Listed in the table are the elastic constant C12 and longitudinal speed of sound of 10 crystals that contain zinc, computed with MACE-MPA-0 using the MACE 0.3.16 code.

\begin{tabular}{lrr}
\hline
crystal & C12 (GPa) & longitudinal speed of sound (km/s) \\
\hline
Ca2Zn2CdO5 (R3m) & 72 & 5.10 \\
Mg2ZnGeO4 (P4/mmm) & 112 & 6.53 \\
Zn5CdSe4S2 (R3) & 44 & 4.28 \\
Mg2ZnCdO4 (R-3m) & 97 & 6.49 \\
Mg2ZnHgS4 (I-42m) & 51 & 4.66 \\
ScZnTl (P6\_3/mmc) & 57 & 3.97 \\
LiZnGe (P6\_3mc) & 50 & 3.81 \\
CaZn2SbAs (P3m1) & 33 & 3.87 \\
ZnHg3S4 (P6\_3mc) & 43 & 3.37 \\
Ca4ZnO5 (I4/m) & 81 & 7.11 \\
\hline
\end{tabular}

Crystals with a higher elastic constant C12 tend to have a higher longitudinal speed of sound as well, although the trend is not strict. One exception is worth pointing out: Mg2ZnGeO4 has a higher elastic constant C12 than Ca4ZnO5 (112 GPa against 81 GPa), but its longitudinal speed of sound is lower, 6.53 km/s compared with 7.11 km/s.

The longitudinal speed of sound ranges from 3.37 km/s for ZnHg3S4 up to 7.11 km/s for Ca4ZnO5. It helps to split the table in two. Of the crystals, 4 contain oxygen, and their mean longitudinal speed of sound is 6.31 km/s, whereas the other crystals have a mean of 3.99 km/s.

These results do not show that every crystal listed can be made. Some of them have so far existed only on paper.